Values of surface energy and mean nearest-neighbour distance for 11 films that contain indium follow. They were calculated with SevenNet-l3i5 in SevenNet 0.13.0.

<table>
<tr><th>crystal</th><th>crystal structure</th><th>film</th><th>surface energy (J/m²)</th><th>mean nearest-neighbour distance (Å)</th></tr>
<tr><td>InSn(010)</td><td>C2/m</td><td>6.6 Å</td><td>0.2</td><td>3.121</td></tr>
<tr><td>GaInBi2(001)</td><td>P4_2/nmc</td><td>9.9 Å</td><td>0.1</td><td>2.980</td></tr>
<tr><td>Li3In(110)</td><td>Fm-3m</td><td>7.0 Å</td><td>0.5</td><td>2.747</td></tr>
<tr><td>AlInSbP(11-20)</td><td>R3m</td><td>4.2 Å</td><td>0.3</td><td>2.476</td></tr>
<tr><td>Ga2InAs3(11-20)</td><td>P3m1</td><td>4.2 Å</td><td>0.4</td><td>2.463</td></tr>
<tr><td>Ga2In3AsP4(11-20)</td><td>R3m</td><td>4.1 Å</td><td>0.5</td><td>2.415</td></tr>
<tr><td>InN(001)</td><td>rock salt</td><td>20.9 Å</td><td>0.6</td><td>2.330</td></tr>
<tr><td>Sc3In2N5(110)</td><td>I4/mmm</td><td>4.5 Å</td><td>0.8</td><td>2.187</td></tr>
<tr><td>GaInN2(010)</td><td>Cm</td><td>5.1 Å</td><td>1.3</td><td>1.962</td></tr>
<tr><td>Al2InN3(110)</td><td>Cmc2_1</td><td>9.8 Å</td><td>1.7</td><td>1.910</td></tr>
<tr><td>In2Si2O7(110)</td><td>C2/m</td><td>10.4 Å</td><td>0.8</td><td>1.736</td></tr>
</table>

Where the mean nearest-neighbour distance is larger, the surface energy is mostly lower. The trend does not hold for Li3In(110) and Ga2InAs3(11-20). Li3In(110) has the larger mean nearest-neighbour distance, 2.747 Å against 2.463 Å, but its surface energy is higher, 0.5 J/m² against 0.4 J/m². The largest mean nearest-neighbour distance belongs to InSn(010), at 3.121 Å. The smallest mean nearest-neighbour distance belongs to In2Si2O7(110), at 1.736 Å.